Table of Poisson's ratio, longitudinal speed of sound, volume per atom and Debye temperature for crystals of space group Cmmm

Below are 14 crystals of space group Cmmm. We calculated their Poisson's ratio, longitudinal speed of sound, volume per atom and Debye temperature with PET-OMAD-S, using UPET.

```
crystal     Poisson's ratio  longitudinal speed of sound (km/s)  volume per atom (Å³)  elastic Debye temperature (K)
TiSi3O8              0.2336                               10.81                   8.5                           1032
WSi3O8               0.2577                                8.84                   8.8                            810
Si3SnO8              0.2420                                9.55                   8.9                            889
SnSeO4               0.3646                                6.30                  11.9                            427
Al3Rh2Ir             0.2796                                5.84                  13.2                            454
Al3PtRh2             0.3021                                5.59                  13.5                            415
CrW2O9               0.2414                                7.63                  14.3                            606
Li7Ge2               0.1923                                5.14                  14.8                            424
NbMo3                0.3446                                5.81                  15.8                            377
TiNbGe2              0.3524                                5.15                  16.1                            326
SrCaCu4Si4           0.2229                                5.77                  16.3                            448
NbMo                 0.3674                                5.40                  16.3                            327
Mg2Cd2SeS3           0.2691                                5.14                  19.4                            357
NaBiS2               0.2466                                3.86                  23.4                            259
```

TiSi3O8 has the smallest volume per atom of all entries. NaBiS2 has the largest volume per atom. Compare the volume per atom and longitudinal speed of sound columns. Mostly, where the volume per atom is larger, the longitudinal speed of sound is lower.

The trend is not strict. For SrCaCu4Si4 the volume per atom is 16.3 Å³, for Li7Ge2 it is 14.8 Å³. So SrCaCu4Si4 has the larger volume per atom. But the longitudinal speed of sound of SrCaCu4Si4 (5.77 km/s) is higher than that of Li7Ge2 (5.14 km/s). Take the 5 crystals that contain oxygen. On average, their volume per atom is 10.5 Å³. The other crystals average 16.5 Å³.